For 12 crystals of space group P3m1, the effective hole mass and effective electron mass were calculated with PW91 using PySCF 2.15.1, and the results are given below. A prior relaxation with PBEsol provided the crystal structures for these calculations. The mean atomic mass requires no calculation beyond the formula itself.

| crystal | hole mass (mₑ) | electron mass (mₑ) | mean atomic mass (u) |
|---|---|---|---|
| CdSiCS | 0.5 | 0.31 | 46.1 |
| ZnCdTe2 | 0.2 | 0.07 | 108.2 |
| Zn3CdS4 | 0.5 | 0.16 | 54.6 |
| ZnCdSe2 | 0.2 | 0.08 | 83.9 |
| YGaP2 | 1.3 | 0.11 | 55.1 |
| Si3PbC4 | 0.6 | 0.34 | 42.4 |
| SiSnC2 | 0.5 | 0.40 | 42.7 |
| CdZnS2 | 0.4 | 0.15 | 60.5 |
| Zn2SeS | 0.3 | 0.14 | 60.4 |
| Al3SbAs2 | 0.2 | 0.11 | 58.8 |
| Al2SbAs | 0.2 | 0.11 | 62.7 |
| Si5SnC6 | 0.6 | 0.43 | 27.6 |

Where the mean atomic mass is higher, the effective electron mass is usually smaller. CdZnS2 has a higher mean atomic mass than YGaP2 (60.5 u against 55.1 u), yet its effective electron mass is larger: 0.15 mₑ against 0.11 mₑ. Of all entries, Si5SnC6 has the largest effective electron mass, 0.43 mₑ, and ZnCdTe2 the smallest, 0.07 mₑ.